## Net spin moment per atom and formation energy of crystals of space group P-3m1

This table lists the net spin moment per atom and formation energy of 15 crystals of space group P-3m1, which I calculated with PBE in VASP 6.6.1. The mean atomic mass follows from the chemical formula alone, so it is not a computed result.

| crystal | mean atomic mass (u) | net moment per atom (μB) | formation energy (eV/atom) |
|---|---|---|---|
| AlCoIr2 | 117.6 | 0.000 | -0.288 |
| Tl3Ni13Hg6 | 117.3 | 0.000 | 0.239 |
| LaCeCu2Sn2 | 107.3 | 0.149 | -0.537 |
| TaNbCo4 | 84.9 | 0.319 | -0.185 |
| HfVCr4 | 72.9 | 0.000 | 0.004 |
| Ba7V6Al7 | 72.8 | 0.000 | 0.255 |
| ScHfCr4 | 71.9 | 0.000 | 0.035 |
| V2Al9Pb3 | 69.0 | 0.000 | 0.202 |
| ZrNbFe4 | 67.9 | 0.938 | -0.192 |
| Cs2CoNiCl6 | 59.6 | 0.500 | -1.235 |
| Cs4PtRhF12 | 58.8 | 0.056 | -2.213 |
| Cs4PtRuF12 | 58.7 | 0.111 | -2.268 |
| EuAl2Si2 | 52.4 | 1.374 | -0.373 |
| GdScO3 | 50.0 | 1.400 | -3.372 |
| Li4ZnNiSi2 | 26.0 | 0.000 | -0.269 |

Crystals with a higher formation energy mostly have a smaller net spin moment per atom. This does not hold for ZrNbFe4 and Cs4PtRhF12: ZrNbFe4 has the higher formation energy of the two, -0.192 eV/atom against -2.213 eV/atom, and still the larger net spin moment per atom, 0.938 μB against 0.056 μB. The tendency likewise fails for EuAl2Si2 against Cs4PtRuF12. The formation energy is higher for EuAl2Si2 (-0.373 eV/atom) than for Cs4PtRuF12 (-2.268 eV/atom), while the net spin moment per atom is larger for EuAl2Si2 (1.374 μB) than for Cs4PtRuF12 (0.111 μB).